Surface energy and mean nearest-neighbour distance calculated for films with (11-20) faces

For 7 films with (11-20) faces, we calculated the surface energy and mean nearest-neighbour distance with PET-MAD-S 1.6, using UPET 0.3.1. The results are collected in the table below.

| crystal | crystal structure | film | surface energy (J/m²) | mean nearest-neighbour distance (Å) |
|---|---|---|---|---|
| AlB2N3(11-20) | P3m1 | 4.1 Å | 1.793 | 1.54 |
| AlGaPN(11-20) | P3m1 | 5.2 Å | 0.738 | 1.98 |
| HfMoN2(11-20) | P-6m2 | 4.4 Å | 2.540 | 2.10 |
| InCuSeS(11-20) | P3m1 | 8.0 Å | 0.309 | 2.38 |
| In2AsP(11-20) | P3m1 | 8.4 Å | 0.553 | 2.55 |
| Pb5SeS4(11-20) | R-3m | 4.3 Å | 0.220 | 2.72 |
| LiSbTe2(11-20) | P-3m1 | 8.5 Å | 0.311 | 2.78 |

Crystals with a larger mean nearest-neighbour distance tend to have a lower surface energy, although the trend is not strict. HfMoN2(11-20) runs against this trend. Its mean nearest-neighbour distance is larger than that of AlB2N3(11-20) (2.10 Å against 1.54 Å), yet its surface energy is higher (2.540 J/m² against 1.793 J/m²). Of all entries, HfMoN2(11-20) shows the highest surface energy and Pb5SeS4(11-20) the lowest, at 2.540 J/m² and 0.220 J/m² respectively. A mean surface energy of 1.690 J/m² is found for the 3 crystals that contain nitrogen, compared with 0.348 J/m² for the rest.